Point defects in crystals that contain sulfur: change in volume per atom, substitution energy and density of states near the Fermi level

Here are change in volume per atom, substitution energy and density of states near the Fermi level for 8 point defects in crystals that contain sulfur. None of these are measured. They were calculated with rVV10 in the unnamed code.

\begin{tabular}{lrrrrr}
\hline
crystal & crystal structure & defect & change in volume (\%) & substitution energy (eV) & DOS within 0.4 eV of the Fermi level (states/eV per atom) \\
\hline
Sb2AsS2 & C2/m & C-doped, cell of 30 atoms & -1.773 & 3.1 & 0.1 \\
NbS3 & P-1 & Zr-doped, cell of 32 atoms & -0.482 & -1.6 & 0.2 \\
WMoSn2S8 & Pmm2 & Sb-doped, cell of 24 atoms & 0.313 & 0.4 & 0.3 \\
TiS2 & CdI2 type & Sb-doped, cell of 27 atoms & 1.110 & 2.2 & 0.4 \\
VMoTe3S & P3m1 & As-doped, cell of 24 atoms & -1.407 & 0.6 & 0.4 \\
TaS2 & R3m & Se-doped, cell of 24 atoms & 1.200 & 0.6 & 0.5 \\
HfWTe2S2 & P3m1 & Sb-doped, cell of 24 atoms & 0.251 & 0.8 & 0.6 \\
NbS2 & P6\_3/mmc & In-doped, cell of 24 atoms & 2.433 & 3.8 & 0.6 \\
\hline
\end{tabular}

- The change in volume per atom ranges from −1.773 % for C-doped Sb2AsS2 to 2.433 % for In-doped NbS2.
- As a rule, a higher density of states near the Fermi level comes with a larger change in volume per atom. The rule is not strict.
- Sb-doped HfWTe2S2 and Sb-doped TiS2 are one exception. The density of states near the Fermi level of Sb-doped HfWTe2S2 is higher (0.6 states/eV per atom against 0.4 states/eV per atom). But its change in volume per atom is smaller (0.251 % against 1.110 %).

Two conventions apply. The defects are neutral, and atoms are exchanged with the pure elements.